Table of electron affinity and ionisation energy for sheets that contain sulfur

The table lists the electron affinity and ionisation energy of 16 sheets that contain sulfur, calculated with HSE06@PBE in GPAW 26.7.0. The structures used here come from an earlier relaxation with PBE+D3(BJ).

| crystal | form | electron affinity (eV) | ionisation energy (eV) |
|---|---|---|---|
| WTeS | single layer | 3.16 | 4.960 |
| Sb4Se3S3 | single layer | 4.75 | 5.726 |
| Mo2SeS3 | single layer | 3.62 | 5.878 |
| W2MoS6 | single layer | 3.52 | 5.965 |
| Hf2Se3S | 3 layers | 4.77 | 6.048 |
| Hf4Se5S3 | 2 layers | 4.72 | 6.093 |
| AsPS3 | 4 layers | 3.63 | 6.194 |
| ZrSeS | turned 180°, S over S | 4.79 | 6.224 |
| ZrSnSe3S | single layer | 4.86 | 6.452 |
| ZrHfSeS3 | 2 layers | 4.84 | 6.468 |
| Hf3SeS5 | single layer | 4.73 | 6.566 |
| Sn2SeS3 | 2 layers | 5.04 | 6.718 |
| HgSbS3 | single layer | 4.67 | 6.845 |
| ZrHfSn2S8 | single layer | 4.92 | 7.144 |
| ZrSn2S6 | 2 layers | 5.35 | 7.166 |
| SI2O6 | 2 layers | 4.97 | 8.129 |

- A larger electron affinity mostly goes with a higher ionisation energy.
- Compare ZrSeS and HgSbS3: electron affinity 4.79 eV and 4.67 eV, ionisation energy 6.224 eV and 6.845 eV. Despite the larger electron affinity, ZrSeS has the lower ionisation energy.
- Sb4Se3S3 versus AsPS3 is a further counterexample: the electron affinity is larger for Sb4Se3S3 (4.75 eV against 3.63 eV), whereas the ionisation energy is lower for Sb4Se3S3 (5.726 eV against 6.194 eV).
- ZrSn2S6 has the largest electron affinity in the table (5.35 eV), and WTeS has the smallest electron affinity (3.16 eV).